The defect formation energy, maximum shift of a host atom and maximum gap near the Fermi level of 11 silicon vacancies were computed at the PBEsol level with the unnamed plane-wave code. The table below gives the results.

| crystal | crystal structure | defect | defect formation energy (eV) | max. shift of a host atom (Å) | max. gap near the Fermi level (eV) |
|---|---|---|---|---|---|
| SiS | – | Si vacancy, sheet, cell of 47 atoms | 1.332 | 1.01 | 0.34 |
| YSiTe3 | – | Si vacancy, sheet, cell of 39 atoms | 2.796 | 1.41 | 0.43 |
| Si2C3 | R3m | Si vacancy (site 1 of 4), cell of 39 atoms | 6.006 | 0.12 | 0.23 |
| SiC | P6_3mc | Si vacancy (site 3 of 3), cell of 47 atoms | 7.281 | 0.31 | 0.51 |
| Ge2SiN4 | Cc | Si vacancy, cell of 27 atoms | 10.402 | 0.23 | 1.74 |
| YTaSi2O8 | I-4m2 | Si vacancy (site 1 of 2), cell of 35 atoms | 10.957 | 0.52 | 2.03 |
| Si2GeN4 | P1 | Si vacancy (site 8 of 8), cell of 27 atoms | 11.952 | 0.25 | 2.44 |
| MgZnSiO4 | Imma | Si vacancy, cell of 27 atoms | 12.138 | 0.36 | 2.70 |
| TiSi2O6 | C222 | Si vacancy, cell of 35 atoms | 13.228 | 1.21 | 2.66 |
| Th2SiGeO8 | I-4m2 | Si vacancy, cell of 47 atoms | 15.602 | 0.17 | 3.76 |
| Si3GeO8 | C2 | Si vacancy (site 2 of 2), cell of 47 atoms | 16.324 | 0.63 | 3.12 |

The Si vacancy in Th2SiGeO8 had the largest maximum gap near the Fermi level, at 3.76 eV, and the Si vacancy in Si2C3 the smallest, at 0.23 eV. Where the defect formation energy was higher, the maximum gap near the Fermi level was usually larger too.

The Si vacancy in Si2C3 and the Si vacancy in SiS went against this tendency. The Si vacancy in Si2C3 had the higher defect formation energy (6.006 eV against 1.332 eV), yet its maximum gap near the Fermi level (0.23 eV) was smaller than that of the Si vacancy in SiS (0.34 eV). The mean maximum gap near the Fermi level was 2.85 eV for the 5 crystals that contain oxygen and 0.95 eV for all other entries.

Each defect was neutral. Its energy was referenced to the pure elements, with which atoms were exchanged.